Calculations with PBEsol in GPAW provided the formation energy, mean nearest-neighbour distance and band gap for the 11 crystals of space group R3m that contain chlorine in the following table. No calculation is needed for the mean atomic mass, which is determined by the formula.

```
crystal     mean atomic mass (u)  formation energy (eV/atom)  mean nearest-neighbour distance (Å)  band gap (eV)
YZrHCl                        54                     -0.7894                               2.4280           0.00
In2Pd3PCl                     88                     -0.4577                               2.4433           0.00
Mg2SbCl                       51                     -0.6754                               2.6296           0.56
RbYBr2Cl2                     68                     -2.0864                               2.8516           4.03
LaLuPCl                       95                     -1.6270                               2.7421           0.00
CsYBr2Cl2                     75                     -2.0969                               2.8725           4.01
BaSnPCl                       81                     -1.1666                               2.9057           1.07
Mg2AsCl                       40                     -0.8054                               2.5307           0.00
Mg2PCl                        29                     -0.8411                               2.4601           0.18
Cd2PCl                        73                     -0.3412                               2.5194           0.00
Rb2TeI3Cl3                    87                     -1.1506                               2.9157           1.81
```

Of all entries, Rb2TeI3Cl3 has the largest mean nearest-neighbour distance (2.9157 Å) and YZrHCl the smallest (2.4280 Å). On the whole, the mean nearest-neighbour distance follows the band gap, with a larger band gap usually accompanied by a larger mean nearest-neighbour distance. Compared with LaLuPCl, Mg2PCl has the larger band gap (0.18 eV against 0.00 eV), but its mean nearest-neighbour distance, 2.4601 Å, is smaller than the 2.7421 Å of LaLuPCl. A further exception is found for RbYBr2Cl2 and BaSnPCl: RbYBr2Cl2 has the larger band gap (4.03 eV against 1.07 eV), yet its mean nearest-neighbour distance is smaller, at 2.8516 Å compared with 2.9057 Å for BaSnPCl. The mean nearest-neighbour distance rises steadily along Mg2PCl 2.4601 Å, Mg2AsCl 2.5307 Å, Mg2SbCl 2.6296 Å, where a single element is replaced by the next one down its group.